The table lists the minimum direct gap, ionisation energy and electron affinity of 14 films that contain phosphorus, calculated with r2SCAN in VASP 6.6.1. The structures had been relaxed with PBEsol before these calculations.

```
crystal             crystal structure    film  minimum direct gap (eV)  ionisation energy (eV)  electron affinity (eV)
NaPN2(110)                      I-42d  10.5 Å                     3.66                     5.4                     2.1
Al3SbAsP(010)                      Cm   4.1 Å                     2.25                     5.8                     3.7
Al2In3P5(100)                   I-4m2   4.0 Å                     1.99                     5.6                     3.6
AlGaIn3P5(010)                   Imm2   4.0 Å                     1.95                     5.6                     3.6
Al5As2P3(11-20)                   R3m   7.9 Å                     1.77                     5.9                     4.3
Ga2In3As2P3(11-20)                R3m   8.2 Å                     1.67                     5.4                     3.9
Ga2In3AsP4(010)                  Imm2   4.1 Å                     1.56                     5.2                     3.6
InP(110)                  zinc blende  10.4 Å                     1.54                     5.4                     4.1
Ga3Sb2P(11-20)                   P3m1   8.3 Å                     1.36                     4.9                     4.0
In3As2P(11-20)                   P3m1   8.5 Å                     1.35                     5.2                     3.9
InBSbP(11-20)                    P3m1   7.8 Å                     1.17                     4.9                     3.9
In2PN(11-20)                      R3m   5.7 Å                     0.93                     5.2                     4.5
AlGa2In2P5(11-20)                 R3m   6.0 Å                     0.89                     5.6                     4.8
Al4GaP5(11-20)                    R3m   5.8 Å                     0.69                     5.8                     5.1
```

Of all entries, Al4GaP5(11-20) has the largest electron affinity, at 5.1 eV, and NaPN2(110) the smallest electron affinity, at 2.1 eV. A larger minimum direct gap mostly goes with a smaller electron affinity, though not in every case. Al5As2P3(11-20) runs against this trend: its minimum direct gap is larger than that of In3As2P(11-20) (1.77 eV against 1.35 eV), yet its electron affinity is larger (4.3 eV against 3.9 eV).